A comparison of density of states near the Fermi level and density in crystals that contain molybdenum

The table below lists the density of states near the Fermi level and density of 9 crystals that contain molybdenum. All values were calculated with PBE in Quantum ESPRESSO.

| crystal | DOS within 0.2 eV of the Fermi level (states/eV per atom) | density (g/cm³) |
|---|---|---|
| NbAl6Mo (P-6m2) | 0.639 | 4.7 |
| CoNiMoSi6 (I4mm) | 0.342 | 5.0 |
| VMoP2 (P3m1) | 0.557 | 6.2 |
| Co2MoB4 (Immm) | 0.276 | 7.4 |
| V2Mo (cubic Laves) | 0.631 | 7.6 |
| HfTiMo2CN3 (P3m1) | 0.701 | 9.2 |
| Nb3Mo4 (C2/m) | 0.540 | 9.4 |
| Hf2MoN3 (P-3m1) | 0.458 | 12.2 |
| Ta2W2Mo (I4mm) | 0.514 | 16.4 |

Of the crystals in the table, Ta2W2Mo has the highest density, at 16.4 g/cm³, and NbAl6Mo has the lowest density, at 4.7 g/cm³. The density and the density of states near the Fermi level do not seem to be related in any clear way for these crystals.

Volumes calculated with PBE tend to be slightly larger than measured, which makes the densities slightly too low.